Films with (100) faces: calculated electron affinity, minimum direct gap and ionisation energy

Listed below are electron affinity, minimum direct gap and ionisation energy for 12 films with (100) faces. None of the values is measured, since all come from AM05 calculations in SIESTA. The geometries used here come from an earlier relaxation with PBEsol.

```
crystal	crystal structure	film	electron affinity (eV)	minimum direct gap (eV)	ionisation energy (eV)
MgSiN2(100)	Pna2_1	7.9 Å	2.3	2.4	4.58
HfO2(100)	Pca2_1	10.4 Å	2.9	4.1	6.98
MgZn2S3(100)	I-4m2	3.8 Å	2.9	3.4	6.29
MgGeN2(100)	Pna2_1	11.0 Å	3.2	1.5	4.59
Cd3Te2Se(100)	I-4m2	4.5 Å	3.2	2.1	5.29
ZnSiN2(100)	Pna2_1	7.9 Å	3.3	2.2	5.53
In5BiSb4(100)	Imm2	9.3 Å	3.6	0.8	4.31
AlGaInSb3(100)	Imm2	8.9 Å	3.7	0.7	4.45
SiO2(100)	rutile	10.5 Å	4.0	4.5	8.50
Al2GaP2N(100)	Imm2	9.0 Å	4.2	0.8	5.01
InHO2(100)	Pmn2_1	9.9 Å	4.7	1.7	6.40
HfTiO4(100)	P2_1	14.6 Å	4.8	2.3	7.14
```

SiO2(100) shows the largest minimum direct gap in the table, with 4.5 eV. AlGaInSb3(100) lies at the other end, with 0.7 eV. Crystals with a higher ionisation energy tend to have a larger minimum direct gap. The trend does not hold for InHO2(100) relative to MgSiN2(100). The ionisation energy is higher for InHO2(100) (6.40 eV) than for MgSiN2(100) (4.58 eV). The minimum direct gap of InHO2(100) (1.7 eV) is nonetheless smaller than that of MgSiN2(100) (2.4 eV).